**Grüneisen parameter, bulk modulus, shear modulus and Debye temperature across crystals that contain oxygen**

Below are 10 crystals that contain oxygen. The Grüneisen parameter, bulk modulus, shear modulus and Debye temperature shown for them are PET-OMAD-S results from UPET.

| crystal | Grüneisen parameter at 300 K | bulk modulus (GPa) | shear modulus (GPa) | elastic Debye temperature (K) |
|---|---|---|---|---|
| GeSnO4 (I4_1md) | 1.19 | 198 | 93 | 566.2 |
| WGe3O8 (Immm) | 1.56 | 198 | 118 | 616.2 |
| BaSrNbAlO6 (F-43m) | 1.71 | 169 | 102 | 592.2 |
| CaTiO3 (R-3) | 1.17 | 142 | 62 | 588.9 |
| LaYNb2O8 (C2) | 1.80 | 131 | 51 | 422.0 |
| CaCdO2 (P4/mmm) | 1.64 | 123 | 64 | 464.5 |
| Sc3AlO (Pm-3m) | 1.62 | 97 | 68 | 562.0 |
| KYO2 (R-3m) | 1.56 | 84 | 52 | 461.9 |
| CaWO4 (I4_1/amd) | 0.92 | 77 | 27 | 306.2 |
| Li2SiO3 (Cmc2_1) | 1.02 | 77 | 51 | 689.4 |

The bulk modulus and the shear modulus tend to move together. A higher bulk modulus usually comes with a higher shear modulus. There can be exceptions. Compare CaTiO3 with Sc3AlO. The bulk modulus is 142 GPa for CaTiO3 and 97 GPa for Sc3AlO. The shear modulus is 62 GPa for CaTiO3 and 68 GPa for Sc3AlO. So here the trend breaks, since the shear modulus of CaTiO3 is lower.